We calculate the density of states near the Fermi level and maximum atomic spin moment of 7 crystals of space group P4mm with PBEsol, using FLEUR, and collect the results in the table below. We take the structures from an earlier relaxation with PBE.

\begin{tabular}{lrr}
\hline
crystal & DOS within 0.2 eV of the Fermi level (states/eV per atom) & max. spin moment of an atom (μB) \\
\hline
ZnCoNiSn & 0.56 & 0.7 \\
AlCoCuPt & 0.84 & 1.0 \\
Co2Cu4PdPt & 0.76 & 1.8 \\
FeNi & 0.79 & 2.7 \\
FeCoNiPd & 0.97 & 2.8 \\
FeCo2Pd & 0.87 & 2.8 \\
MnCoPdPt & 1.38 & 3.2 \\
\hline
\end{tabular}

Crystals with a larger maximum atomic spin moment mostly have a higher density of states near the Fermi level as well. Compare Co2Cu4PdPt with AlCoCuPt: Co2Cu4PdPt has the larger maximum atomic spin moment, 1.8 μB against 1.0 μB, while its density of states near the Fermi level of 0.76 states/eV per atom is lower than the 0.84 states/eV per atom of AlCoCuPt. Of all crystals in the table, MnCoPdPt has the highest density of states near the Fermi level (1.38 states/eV per atom) and ZnCoNiSn the lowest (0.56 states/eV per atom).